## Calculated maximum zone-centre phonon frequency without LO shift and transverse speed of sound for crystals that contain ruthenium

We calculated the maximum zone-centre phonon frequency without LO shift and transverse speed of sound of 10 crystals that contain ruthenium with PET-MAD-S 1.6+D3(BJ), using UPET. The results are collected in the table.

```
crystal	max. phonon at Γ, no LO shift (cm⁻¹)	transverse speed of sound (km/s)
TaRuBi (half-Heusler)	221.47	2.04
TaRuAs (half-Heusler)	253.33	2.49
TaRuP (half-Heusler)	305.95	2.76
Ru2SiGe (P2_1)	403.06	2.79
GaRu2P (P2_1)	454.49	2.90
RuSb2 (Pnnm)	243.40	3.08
RuAs2 (Pnnm)	312.82	3.76
Al4RuOs (C2/m)	464.99	3.99
RuAsP (Pmn2_1)	438.56	4.09
RuP2 (Pnnm)	473.18	4.53
```

The transverse speed of sound was highest for RuP2 (4.53 km/s) and lowest for TaRuBi (2.04 km/s). As a tendency, a higher transverse speed of sound went with a higher maximum zone-centre phonon frequency without LO shift in this table. The trend did not hold for RuSb2 and TaRuP: RuSb2 had the higher transverse speed of sound (3.08 km/s, against 2.76 km/s for TaRuP), but its maximum zone-centre phonon frequency without LO shift, 243.40 cm⁻¹, was lower than that of TaRuP, 305.95 cm⁻¹. Along RuP2 4.53 km/s, RuAs2 3.76 km/s, RuSb2 3.08 km/s, with one element stepping down its group, each step lowered the transverse speed of sound.